# Results for gold-doped crystals, distance to the site's neighbours and substitution energy

This log entry collects the distance to the site's neighbours and substitution energy of 8 gold-doped crystals, calculated at the MACE-MPA-0 level in MACE 0.3.16.

| crystal | crystal structure | defect | mean distance to neighbours (Å) | substitution energy (eV) |
|---|---|---|---|---|
| MgCdSiSnO6 | R3 | Au-doped, cell of 40 atoms | 2.382 | 7.2 |
| AlPd | CsCl type | Au-doped, cell of 32 atoms | 2.694 | 1.1 |
| Ni4W | I4/m | Au-doped, cell of 30 atoms | 2.640 | 0.9 |
| Al3Co | P4/mmm | Au-doped, cell of 32 atoms | 2.681 | 0.8 |
| Pt | fcc | Au-doped, cell of 27 atoms | 2.824 | 0.3 |
| AlAg | P3m1 | Au-doped, cell of 32 atoms | 2.947 | -0.2 |
| SrIr2 | cubic Laves | Au-doped, cell of 24 atoms | 2.854 | -0.6 |
| TaAl3 | Cu3Au type | Au-doped, cell of 32 atoms | 2.864 | -1.2 |

- Range of distance to the site's neighbours: from 2.382 Å for Au-doped MgCdSiSnO6 up to 2.947 Å for Au-doped AlAg.
- On the whole, distance to the site's neighbours and substitution energy move in opposite directions. Where the distance to the site's neighbours is larger, the substitution energy is mostly lower.
- Not every pair follows the tendency. The distance to the site's neighbours of Au-doped AlPd is larger than that of Au-doped Ni4W (2.694 Å versus 2.640 Å), while its substitution energy of 1.1 eV is higher than the 0.9 eV of Au-doped Ni4W.